This table collects calculated minimum direct gaps for 10 crystals that contain iodine, obtained with PBE+D3(BJ) in CP2K. The mean atomic mass is not a result of the calculations but follows from the formula.

| crystal | mean atomic mass (u) | minimum direct gap (eV) |
|---|---|---|
| Li2HIO (Pnma) | 31.6 | 4.4 |
| SrPbI2Br2 (C2/m) | 118.1 | 2.9 |
| CdI2 (P-3m1) | 122.1 | 2.4 |
| Ca4PI5 (I4/mmm) | 82.6 | 2.2 |
| LiBiI4 (C2/m) | 120.6 | 2.1 |
| CaZnAsI (Pmm2) | 76.8 | 1.6 |
| CuI (P3m1) | 95.2 | 1.5 |
| RbPbIBr2 (P4/mmm) | 115.9 | 1.2 |
| BiI (C2/m) | 167.9 | 0.6 |
| RbSnIBr2 (P4/mmm) | 98.2 | 0.2 |

No clear trend links the mean atomic mass to the minimum direct gap here. The mean atomic mass is almost equal for SrPbI2Br2 and RbPbIBr2, at 118.1 u and 115.9 u. Their minimum direct gaps differ clearly, at 2.9 eV and 1.2 eV. The largest minimum direct gap in the table belongs to Li2HIO, at 4.4 eV, and the smallest to RbSnIBr2, at 0.2 eV.